Change in volume per atom and maximum gap near the Fermi level for a set of phosphorus-doped crystals

Below you will find 13 phosphorus-doped crystals, together with their change in volume per atom and maximum gap near the Fermi level. These numbers were calculated using the unnamed plane-wave code and PBE.

```
crystal      crystal structure                     defect  change in volume (%)  max. gap near the Fermi level (eV)
SiC                        R3m  P-doped, cell of 40 atoms                  -0.5                                1.77
Al2CS                      R3m  P-doped, cell of 64 atoms                   1.3                                0.85
ZrPdSn            half-Heusler  P-doped, cell of 24 atoms                  -1.8                                0.49
ScAlO3                     R32  P-doped, cell of 40 atoms                   5.2                                1.74
C                      diamond  P-doped, cell of 54 atoms                   2.9                                3.71
MgZnW2O8                    P2  P-doped, cell of 24 atoms                  14.9                                0.87
ZrHf3O8                     P1  P-doped, cell of 24 atoms                   4.1                                1.70
Ga2O3                     C2/m  P-doped, cell of 30 atoms                   7.0                                1.32
ZnCr2O4               I4_1/amd  P-doped, cell of 28 atoms                   3.6                                0.57
Zn4Cd2Te3S3                 Cm  P-doped, cell of 36 atoms                  -2.3                                0.52
ZrHfTi2O8                 Pmm2  P-doped, cell of 24 atoms                  15.4                                0.75
MgS                  rock salt  P-doped, cell of 54 atoms                   0.4                                2.18
TiO2                  P4_2/mnm  P-doped, cell of 24 atoms                  11.0                                0.62
```

The maximum gap near the Fermi level ranges from 0.49 eV for P-doped ZrPdSn up to 3.71 eV for P-doped C. Knowing the maximum gap near the Fermi level of a crystal in this table tells us little about its change in volume per atom. Averaged over the 3 crystals that contain carbon, the maximum gap near the Fermi level is 2.11 eV, compared with 1.08 eV for the remaining crystals.